# Calculated volume per atom, band gap and density of crystals that contain nitrogen

Calculated values (r2SCAN, VASP) of the volume per atom, band gap and density for 13 crystals that contain nitrogen follow. The formula alone determines the mean atomic mass given in the table.

```
crystal     structure  volume per atom (Å³)  band gap (eV)  mean atomic mass (u)  density (g/cm³)
Al3As2N          Imm2                 17.76          0.225                  40.8            3.814
SrCa3Zn2N4       Amm2                 16.90          1.027                  39.5            3.877
Al2AsN             Cm                 15.73          1.946                  35.7            3.772
Sn3N4           I-43d                 14.85          0.561                  58.9            6.583
Sc4GaN5           R3m                 13.94          2.823                  32.0            3.806
Nb3RuCN2         I4mm                 11.78          0.000                  60.0            8.454
HfNbCN         P4/mmm                 11.48          0.000                  74.4           10.751
Al5Ga3N8           Pm                 10.78          3.788                  28.5            4.391
Hf3Ti2WN6        C2/m                 10.68          0.000                  74.9           11.650
VW3MoC4N           Cm                 10.12          0.000                  76.0           12.475
TaVN2          P4/mmm                 10.10          0.000                  65.0           10.688
Ti2VW3N6         Imm2                  9.70          0.000                  65.2           11.163
SiGe5N8         F-43m                  9.64          2.473                  35.9            6.191
```

The largest volume per atom in the table belongs to Al3As2N (17.76 Å³), the smallest to SiGe5N8 (9.64 Å³). Density and volume per atom tend to move in opposite directions in this table. Compare HfNbCN with SiGe5N8: density 10.751 g/cm³ against 6.191 g/cm³, volume per atom 11.48 Å³ against 9.64 Å³. The density of HfNbCN is higher, yet its volume per atom is larger. Density is mean atomic mass over volume per atom. For HfNbCN the larger volume per atom is outweighed by heavier atoms (74.4 u against 35.9 u), so HfNbCN is denser than SiGe5N8. The 3 crystals that contain vanadium have a mean volume per atom of 9.97 Å³, the others one of 13.35 Å³.